The table below lists band gaps for 11 crystals that contain zinc, calculated with rev-vdW-DF2 in VASP. The structures used were those relaxed previously with PBEsol, a separate method. The mean atomic mass in the table is not a result of the calculations. It follows directly from the chemical formula.

```
crystal     structure  band gap (eV)  mean atomic mass (u)
ZnPbS2            R3m            0.6                 84.17
ZrZn4As2N2     P4/mmm            0.0                 58.96
BaZnF4           R-3m            3.8                 46.45
NaVZnO4          Cmcm            3.2                 29.04
MgZn3O4        P4/mmm            1.4                 35.56
Zn3CdTe4           Pm            0.9                102.37
MgZnO2           R-3m            2.7                 30.42
Mg2ZnSn2         P2/c            0.0                 70.28
Mg2ZnPb2         P2/c            0.0                105.68
MgZnO2           P3m1            1.6                 30.42
ZnS               R3m            2.2                 48.72
```

For the 4 entries that contain oxygen, the mean band gap comes to 2.2 eV. The rest of the table averages 1.1 eV. As a tendency, the crystals whose band gap is larger show a lower mean atomic mass. Zn3CdTe4 and ZrZn4As2N2 do not follow the tendency. The band gap is 0.9 eV for Zn3CdTe4 and 0.0 eV for ZrZn4As2N2, so larger for Zn3CdTe4, while the mean atomic mass of Zn3CdTe4 (102.37 u) is higher than that of ZrZn4As2N2 (58.96 u).